For 6 crystals that contain sodium we calculated the minimum direct gaps with WC, using ABINIT. The results are collected in the table below. Structural relaxation had been performed separately, using r2SCAN, before the properties were calculated. The mean atomic mass is not a calculated quantity but follows directly from the chemical formula.

| crystal | structure | mean atomic mass (u) | minimum direct gap (eV) |
|---|---|---|---|
| NaN3 | C2/m | 16.3 | 4.45 |
| Na3ScCl4F2 | I4/mmm | 29.4 | 4.42 |
| NaBr | rock salt | 51.4 | 4.08 |
| Na4PbO3 | Cc | 43.4 | 2.31 |
| Na2Mg2SbP | P4mm | 41.2 | 0.86 |
| Na2Hf3Cl8 | R3m | 66.5 | 0.41 |

The mean atomic mass broadly decreases as the minimum direct gap increases across the table. This tendency is not without exceptions. NaBr has a larger minimum direct gap than Na2Mg2SbP (4.08 eV against 0.86 eV), yet its mean atomic mass is higher (51.4 u against 41.2 u). The largest minimum direct gap in the table is that of NaN3 (4.45 eV), and the smallest is that of Na2Hf3Cl8 (0.41 eV).